# Calculated band gap and ionisation energy for films that contain fluorine

For 14 films that contain fluorine, band gap and ionisation energy were computed using PBEsol in VASP, and the results are collected below. All calculations start from structures relaxed with PBE.

```
crystal          crystal structure                     film  band gap (eV)  ionisation energy (eV)
CdF2(110)                 fluorite                    7.7 Å           2.69                     7.5
CaMgF4(010)                   Cmmm                    7.1 Å           5.97                     8.5
Rb2SnF6(10-10)               P-3m1                   21.4 Å           5.14                     7.4
LuF3(11-20)                  P-3m1                    3.9 Å           7.37                     9.7
Pb2ClOF(110)                  Cmme                    5.3 Å           2.97                     5.5
Li2HfF6(11-20)               P-31m                   10.1 Å           4.72                     7.6
Al4N3F3(100)                    C2                   16.4 Å           1.57                     4.8
MgF2(001)                     Pa-3                    7.5 Å           5.31                     8.2
Cd3Br2F4(111)                    –  10 Å, Br at the surface           1.95                     7.1
LuYSe2F2(11-20)               R-3m                    8.1 Å           2.21                     5.3
Na3HF2(100)                   C2/m                   15.1 Å           3.60                     4.5
RbNaTiF6(110)                F-43m                   12.0 Å           4.28                     8.3
CaHF(110)             half-Heusler                    9.7 Å           3.89                     4.8
BiF3(100)                     Pnma                    9.8 Å           4.39                     7.7
```

Between Na3HF2(100) (4.5 eV) and LuF3(11-20) (9.7 eV) lies the whole spread of ionisation energy in this table. Broadly, where the band gap is larger, the ionisation energy is higher too. Compare Na3HF2(100) with Cd3Br2F4(111). The band gap of Na3HF2(100) is 3.60 eV, that of Cd3Br2F4(111) 1.95 eV, and yet the ionisation energy of Na3HF2(100) (4.5 eV) is lower than that of Cd3Br2F4(111) (7.1 eV). A further exception: Rb2SnF6(10-10) has the larger band gap (5.14 eV against 4.28 eV for RbNaTiF6(110)), but its ionisation energy (7.4 eV) is lower than the 8.3 eV of RbNaTiF6(110).